For 10 crystals that contain tin, UPET calculations at the PET-OMat-S level give the elastic constant C44 and formation energy shown below.

| crystal | C44 (GPa) | formation energy (eV/atom) |
|---|---|---|
| InCuSn2 (P-6m2) | 15 | 0.04 |
| ScNbSn4 (I422) | 28 | -0.20 |
| Sn6BiAs3 (R-3m) | 4 | 0.16 |
| MnAl2FeSn2 (P-4m2) | 45 | -0.08 |
| SiGe4Sn (P3m1) | 33 | 0.06 |
| Mg2SiSnN4 (I-4) | 118 | -0.78 |
| NiCuSn (P3m1) | 16 | 0.24 |
| Cu2Ag7Sn3 (P3m1) | 8 | 0.12 |
| Sn5TeSe2S2 (R-3m) | 39 | -0.39 |
| Si6Ge7Sn (R3) | 43 | 0.04 |

The elastic constant C44 is highest for Mg2SiSnN4, at 118 GPa, and lowest for Sn6BiAs3, at 4 GPa. A higher elastic constant C44 tends to go with a lower formation energy. Against this tendency, the elastic constant C44 of Si6Ge7Sn exceeds that of ScNbSn4 (43 GPa against 28 GPa), while its formation energy is higher: 0.04 eV/atom against -0.20 eV/atom.